## Calculated density and transverse speed of sound of crystals that contain titanium

For 10 crystals that contain titanium, the density and transverse speed of sound listed here come from calculations with PBEsol, carried out in VASP 6.6.1.

```
crystal           density (g/cm³)  transverse speed of sound (km/s)
ZrTi2C3 (Immm)              5.660                              5.51
ZrTiN2 (P4/mmm)             6.479                              5.16
TiNbAl6 (C2/m)              4.023                              5.02
TiSiSn2O8 (P-1)             5.784                              4.43
TiNiSi (Pnma)               5.822                              4.38
TiMoN2 (P4/mmm)             7.434                              4.28
TiGaFeCo (F-43m)            8.204                              3.89
Ti3Co4Pt (R-3m)             9.622                              2.64
TiV2W (Heusler)             9.662                              2.41
HfTiH4 (P4/mmm)             8.242                              2.07
```

In most cases, the crystals with the higher density turn out to be the ones with the lower transverse speed of sound. The comparison between ZrTiN2 and TiSiSn2O8 breaks the pattern. The density is 6.479 g/cm³ for ZrTiN2 and 5.784 g/cm³ for TiSiSn2O8, but the transverse speed of sound of ZrTiN2, 5.16 km/s, is higher than the 4.43 km/s found for TiSiSn2O8.